For 8 crystals of space group I-42m that contain oxygen, the formation energy and elastic constant C11 were calculated with MACE-MPA-0, using MACE, and the results are collected in the following table.

```
crystal	formation energy (eV/atom)	C11 (GPa)
Hf3NbO8	-3.4070	420.06
Zr2HfSiO8	-3.3930	335.70
ZrHf2NbO8	-3.3563	405.75
Zr2GeSnO8	-2.6103	366.27
ZrNb2GeO8	-2.6077	358.39
Be3CdO4	-2.2293	247.79
Be3HgO4	-1.9895	221.00
Cs3NbO8	-1.5368	58.54
```

Hf3NbO8 shows the highest elastic constant C11 in the table (420.06 GPa), while the lowest belongs to Cs3NbO8 (58.54 GPa). As the elastic constant C11 increases, the formation energy mostly decreases. An exception is Zr2GeSnO8. Its elastic constant C11 of 366.27 GPa exceeds the 335.70 GPa of Zr2HfSiO8, but its formation energy, -2.6103 eV/atom, is higher than that of Zr2HfSiO8, -3.3930 eV/atom.

These calculations do not determine whether every crystal listed can be made. Several exist only on paper.